Lattice parameter a and minimum direct gap for a set of crystals of space group I-42d

Listed are 10 crystals of space group I-42d together with their lattice parameter a and minimum direct gap. The values were calculated in VASP 6.6.1 with r2SCAN+D3(BJ).

```
crystal   a (Å)  minimum direct gap (eV)
MgSiN2   4.5752                     4.27
SiS2     5.4418                     3.52
GeS2     5.5417                     3.18
AlAuS2   5.5868                     1.33
SnS2     5.6225                     2.24
AlAuSe2  5.8629                     0.67
MgSiAs2  5.8868                     1.48
MgGeAs2  5.9298                     1.31
AlAuTe2  6.2243                     0.81
MgCdTe2  6.4650                     2.17
```

Among the crystals listed, MgCdTe2 has the largest lattice parameter a, at 6.4650 Å, and MgSiN2 the smallest, at 4.5752 Å. Crystals with a larger minimum direct gap tend, on the whole, to have a smaller lattice parameter a. An exception is MgCdTe2 compared with AlAuSe2: its minimum direct gap is larger, 2.17 eV against 0.67 eV, yet its lattice parameter a, 6.4650 Å, is larger than the 5.8629 Å of AlAuSe2. Going down the group in the series SiS2 5.4418 Å, GeS2 5.5417 Å, SnS2 5.6225 Å, the lattice parameter a rises at each step. Of the crystals listed, 3 contain silicon. Their lattice parameter a averages 5.3013 Å, while the remaining crystals average 5.8904 Å.